Unnamed-code calculations with HSEsol gave the minimum direct gap, ionisation energy and electron affinity of the 10 films with (100) faces that contain oxygen tabulated below. The structures used here are those relaxed with PBEsol.

```
crystal               crystal structure                     film  minimum direct gap (eV)  ionisation energy (eV)  electron affinity (eV)
TiO2(100)                        P2_1/c                    4.7 Å                      4.0                     8.8                    4.92
HgSO4(100)                       Pmn2_1                   16.4 Å                      3.6                     8.7                    5.63
HfTiO4(100)                           –   12 Å, O at the surface                      5.3                     8.3                    3.15
SnSiO4(100)                         I-4                   10.5 Å                      4.3                     9.3                    5.00
SiGeN2O(100)                       P2_1                   19.2 Å                      4.6                     7.7                    3.22
ZnO(100)                              –  11 Å, Zn at the surface                      2.6                     6.7                    4.16
Ba2SnPbO6(100)                        –    9 Å, O at the surface                      1.8                     7.0                    5.25
Ba6Sn3Pb3Se4O14(100)                  –   9 Å, Se at the surface                      0.7                     6.9                    6.27
Hf2Ti2SeO7(100)                       –  12 Å, Se at the surface                      2.3                     6.5                    4.27
BaScIO2(100)                       Cmcm                   12.1 Å                      3.0                     7.1                    4.20
```

Of these crystals, HfTiO4(100) has the largest minimum direct gap, at 5.3 eV, and Ba6Sn3Pb3Se4O14(100) the smallest minimum direct gap, at 0.7 eV. The minimum direct gap mostly follows the ionisation energy, being larger in crystals whose ionisation energy is higher. Against this, TiO2(100) has a higher ionisation energy than HfTiO4(100) (8.8 eV against 8.3 eV) but a smaller minimum direct gap (4.0 eV against 5.3 eV). Likewise, the ionisation energy of HgSO4(100) is higher than that of SiGeN2O(100) (8.7 eV against 7.7 eV), while its minimum direct gap is smaller (3.6 eV against 4.6 eV).